### Crystals of space group I4/mcm: lattice parameter c and static permittivity

For 7 crystals of space group I4/mcm, the lattice parameter c and static permittivity given below were calculated with PBE, using VASP 6.6.1. The mean atomic mass is determined by the formula and requires no calculation.

| crystal | mean atomic mass (u) | c (Å) | static relative permittivity |
|---|---|---|---|
| KHF2 | 20 | 6.9074 | 6.5 |
| LaAlO3 | 43 | 7.6716 | 29.7 |
| SrZrO3 | 45 | 8.4032 | 58.6 |
| LuAlO3 | 50 | 7.3708 | 48.2 |
| SrSnO3 | 51 | 8.3484 | 21.7 |
| BaZrO3 | 55 | 8.4727 | 66.0 |
| SrHfO3 | 63 | 8.3253 | 38.9 |

Of the crystals listed, BaZrO3 has the highest static permittivity (66.0) and KHF2 the lowest (6.5). Where the static permittivity is higher, the lattice parameter c is mostly larger too. LuAlO3 and SrSnO3 are one exception. LuAlO3 has the higher static permittivity of the two, 48.2 compared with 21.7, while its lattice parameter c, 7.3708 Å, is smaller than that of SrSnO3, 8.3484 Å.